This table contains elastic constant C33 and phonon-limited hole mobility at 300 K of 9 crystals that contain aluminium, computed at the r2SCAN level with VASP 6.6.1. For the mobility, the bands were fitted to HSE06 in VASP, and the electron–phonon couplings come from a GGA in Quantum ESPRESSO.

```
crystal,structure,C33 (GPa),hole mobility at 300 K (cm²/(V s))
AlAs,wurtzite,161.9,244.15
AlGa2P3,P3m1,184.8,184.06
Al2GaP3,I-4m2,138.6,139.43
AlIn2As3,P3m1,124.3,399.96
AlSiCN,P3m1,460.1,80.77
Al2GaSb3,I-4m2,85.0,596.47
AlGa2Sb3,I-4m2,86.7,758.93
Al3AsP2,I-4m2,130.7,150.61
AlCdAsSe,R3m,126.2,140.79
```

The highest elastic constant C33 in the table is found for AlSiCN (460.1 GPa), the lowest for Al2GaSb3 (85.0 GPa). In general, the elastic constant C33 is lower where the phonon-limited hole mobility at 300 K is higher.

An exception is seen for AlAs and AlCdAsSe: AlAs has the higher phonon-limited hole mobility at 300 K of the two (244.15 cm²/(V s) against 140.79 cm²/(V s)), yet its elastic constant C33 is higher (161.9 GPa against 126.2 GPa). Another exception is found for AlGa2P3 and Al2GaP3. Although AlGa2P3 has the higher phonon-limited hole mobility at 300 K (184.06 cm²/(V s) against 139.43 cm²/(V s)), its elastic constant C33 of 184.8 GPa is higher than that of Al2GaP3 (138.6 GPa).